# The volume per atom and density of crystals that contain nitrogen

The table brings together 10 crystals that contain nitrogen and their volume per atom and density, every figure the result of a calculation with PBE, run in the unnamed plane-wave code.

```
crystal	volume per atom (Å³)	density (g/cm³)
MgSi3N (Cmmm)	19.8	2.05
Mg3TiN3 (P6_3/mmc)	13.8	2.80
Sc2GaN3 (P-3m1)	10.9	5.12
Mg5ZrN2 (F-43m)	22.4	2.23
AlGa2N3 (Imm2)	11.4	5.07
Be2CN (P-6m2)	7.8	2.33
La3N2 (Pm-3m)	23.2	6.37
ZnPb2N2 (I4/mmm)	19.5	8.66
Al3B2N5 (Cm)	12.4	2.31
YN (I4mm)	14.8	5.79
```

The density and the volume per atom show no clear relation to each other here. A useful relation underlies all of this: density equals the mean atomic mass divided by the volume per atom. In practical units, u over Å³ times 1.6605 gives g/cm³. As a rule, PBE overestimates volumes by a small margin, so the densities it gives are somewhat low.